We calculated the density of states near the Fermi level and maximum shift of a host atom of 13 point defects in crystals that contain iridium with PBEsol. The runs were done in VASP. The table below collects the results.

| crystal | crystal structure | defect | DOS within 0.4 eV of the Fermi level (states/eV per atom) | max. shift of a host atom (Å) |
|---|---|---|---|---|
| LaIrSi3 | I4mm | La interstitial, cell of 26 atoms | 0.362 | 2.269 |
| Hf2PtIrSi2 | Pmc2_1 | Si interstitial, cell of 25 atoms | 0.332 | 0.411 |
| IrMoO5 | Amm2 | Ir vacancy, +1.2% biaxial strain in the (001) plane, cell of 27 atoms | 0.275 | 0.205 |
| Al9CuAgIr | P4mm | Ir-on-Al antisite (next to 4 Ag and 8 Al), cell of 24 atoms | 0.346 | 0.194 |
| Al4CuIr | I422 | O interstitial, cell of 25 atoms | 0.357 | 0.140 |
| SrScIr4 | F-43m | Ir-on-Sc antisite, cell of 24 atoms | 0.898 | 0.127 |
| ZrTaIr2Si2 | Pmn2_1 | Si-on-Ir antisite (site 2 of 2), cell of 24 atoms | 0.422 | 0.113 |
| LiAl2Ir | Heusler | Li vacancy, cell of 31 atoms | 0.386 | 0.097 |
| Zr2Ir | I4/mcm | Zr-on-Ir antisite, cell of 24 atoms | 1.170 | 0.079 |
| HfIr3 | Cu3Au type | Hf vacancy, cell of 31 atoms | 0.869 | 0.078 |
| Ir3W | P6_3/mmc | Ir vacancy, cell of 23 atoms | 0.559 | 0.070 |
| Cu7Ir | P4/mmm | Cu vacancy (site 1 of 4), cell of 31 atoms | 0.537 | 0.062 |
| CuIr | WC type | Ir vacancy, cell of 35 atoms | 1.042 | 0.059 |

The La interstitial in LaIrSi3 has the largest maximum shift of a host atom in the table, at 2.269 Å. The Ir vacancy in CuIr has the smallest, at 0.059 Å. Crystals with a larger maximum shift of a host atom tend to have a lower density of states near the Fermi level. The trend is not strict.

The Ir-on-Sc antisite in SrScIr4 and the Cu vacancy in Cu7Ir run against this trend. The Ir-on-Sc antisite in SrScIr4 has the larger maximum shift of a host atom (0.127 Å against 0.062 Å). Yet its density of states near the Fermi level is higher (0.898 states/eV per atom against 0.537 states/eV per atom). The 3 crystals that contain silicon have a mean maximum shift of a host atom of 0.931 Å. The remaining crystals average 0.111 Å.